The electron affinity, surface energy and ionisation energy below were calculated for 9 films that contain tin with PBE, using VASP 6.6.1.

```
crystal	crystal structure	film	electron affinity (eV)	surface energy (J/m²)	ionisation energy (eV)
SnSiO4(100)	Pmn2_1	7.5 Å	6.0	1.35	6.5
SrSnO3(100)	Pnma	11.6 Å	4.7	1.09	6.0
HgSnCO(11-20)	R3m	14.5 Å	5.1	0.97	5.3
ZnSnO3(100)	C2/m	12.6 Å	5.6	0.59	6.2
Sn2Pb3Se3S2(11-20)	R-3m	6.4 Å	4.0	0.45	4.2
CdSnSb2(11-20)	R3m	9.4 Å	4.4	0.32	4.5
GeSn4Te4Se(11-20)	R3m	8.8 Å	4.0	0.19	4.6
K2SnTe3(001)	Cmce	13.3 Å	4.0	0.15	5.3
Sn2Pb3SeS4(11-20)	R3m	4.2 Å	3.2	0.13	4.7
```

The highest surface energy belongs to SnSiO4(100) (1.35 J/m²), the lowest to Sn2Pb3SeS4(11-20) (0.13 J/m²). The surface energy is mostly higher where the electron affinity is larger. ZnSnO3(100) and SrSnO3(100) break the pattern. The electron affinity of ZnSnO3(100) is larger (5.6 eV against 4.7 eV), but its surface energy is lower (0.59 J/m² against 1.09 J/m²).